Volume per atom and band gap computed for a set of crystals of space group P-3m1 that contain oxygen

We calculated the volume per atom and band gap of 12 crystals of space group P-3m1 that contain oxygen with LAK. The runs were done in VASP 6.6.1. The table below collects the results. The mean atomic mass is not a computed result. It follows directly from the chemical formula.

| crystal | mean atomic mass (u) | volume per atom (Å³) | band gap (eV) |
|---|---|---|---|
| Cd3SeO2 | 74.70 | 16.9 | 0.00 |
| HfSiO4 | 45.10 | 22.2 | 3.80 |
| La2SO2 | 68.38 | 20.4 | 3.52 |
| Ca3SeO2 | 38.53 | 17.7 | 2.00 |
| Ba3SeO2 | 87.16 | 26.5 | 2.01 |
| SnSiO4 | 35.13 | 21.9 | 2.33 |
| Y2O3 | 45.16 | 13.9 | 4.77 |
| Mg3SeO2 | 30.65 | 12.8 | 0.00 |
| Li2ScRhO4 | 28.22 | 12.4 | 1.65 |
| Y2SeO2 | 57.76 | 17.8 | 2.80 |
| Sc2O3 | 27.58 | 11.4 | 4.05 |
| Sr3SeO2 | 62.30 | 21.7 | 2.27 |

Moving one element down its group gives Mg3SeO2 0.00 eV, Ca3SeO2 2.00 eV, Sr3SeO2 2.27 eV, Ba3SeO2 2.01 eV. The band gap is not monotonic along this series. The band gap and the volume per atom show no clear relation in this table. A similar band gap does not imply a similar volume per atom here. Ca3SeO2 and Ba3SeO2 have band gaps of 2.00 eV and 2.01 eV but volumes per atom of 17.7 Å³ and 26.5 Å³.